The table lists the density of states near the Fermi level, formation energy, mean nearest-neighbour distance and density of 9 crystals that contain silicon, calculated with PBE in CP2K.

```
crystal            DOS within 0.2 eV of the Fermi level (states/eV per atom)  formation energy (eV/atom)  mean nearest-neighbour distance (Å)  density (g/cm³)
Pt2Ir2Si3Ge (Pm)                                                         0.1                       -0.63                                2.424           12.637
PdIr3Si3Ge (Pm)                                                          0.3                       -0.53                                2.432           11.589
Pd4SiGe (P-6m2)                                                          0.5                       -0.41                                2.580            9.695
Zr2Ta2SiC3 (R3m)                                                         0.3                       -0.72                                2.307            9.284
TaVSi2 (Immm)                                                            0.6                       -0.24                                2.522            8.268
Ni3PdSiGe3 (Pm)                                                          0.3                       -0.33                                2.380            7.674
CoNiSiGe (Pmm2)                                                          0.5                       -0.22                                2.376            7.324
Si5GeC2 (R3m)                                                            0.2                        0.36                                2.084            3.249
SrLi2Si2 (I4/mmm)                                                        0.4                       -0.29                                2.669            2.468
```

In the table, Pt2Ir2Si3Ge has the highest density, at 12.637 g/cm³, and SrLi2Si2 has the lowest density, at 2.468 g/cm³. In most cases, a crystal whose formation energy is higher has a lower density. Compare PdIr3Si3Ge with Zr2Ta2SiC3: the formation energy is -0.53 eV/atom and -0.72 eV/atom, so PdIr3Si3Ge has the higher formation energy. The density of PdIr3Si3Ge (11.589 g/cm³) is nevertheless higher than that of Zr2Ta2SiC3 (9.284 g/cm³). Another counterexample: the formation energy is higher for CoNiSiGe (-0.22 eV/atom) than for SrLi2Si2 (-0.29 eV/atom), whereas the density is higher for CoNiSiGe (7.324 g/cm³) than for SrLi2Si2 (2.468 g/cm³). Whether every crystal listed here can be made is not determined by these calculations, and some are known only as calculated structures.